Below are 14 crystals of space group Imma. Their minimum direct gaps were computed at the PBE level with GPAW 26.7.0. The crystal structures were relaxed beforehand with PBEsol. The calculations do not produce the mean atomic mass. That value is fixed by the composition of each crystal.

| crystal | mean atomic mass (u) | minimum direct gap (eV) |
|---|---|---|
| YAlO3 | 33 | 4.391 |
| LaYHf2O7 | 63 | 3.813 |
| ZnAlGaO4 | 32 | 3.269 |
| MgGa2O4 | 33 | 2.748 |
| Ge2SiN4 | 33 | 2.437 |
| BaZrGe2O7 | 44 | 2.206 |
| InGaZnO4 | 45 | 1.688 |
| ZnCdSiO4 | 39 | 1.593 |
| Hf2SiN4 | 63 | 1.369 |
| PtSnS4 | 74 | 1.111 |
| ZnCdGeO4 | 45 | 0.849 |
| WO3 | 58 | 0.712 |
| BaZrPb2O7 | 69 | 0.646 |
| HfSnS4 | 71 | 0.413 |

For YAlO3 the minimum direct gap is 4.391 eV, the largest value in the table. For HfSnS4 it is 0.413 eV, the smallest value. Compare any two crystals in the table. In most cases, the one with the larger minimum direct gap has the lower mean atomic mass. An example against the trend is LaYHf2O7 compared with ZnCdSiO4. With 3.813 eV against 1.593 eV, LaYHf2O7 has the larger minimum direct gap. Its mean atomic mass, however, is higher: 63 u against 39 u.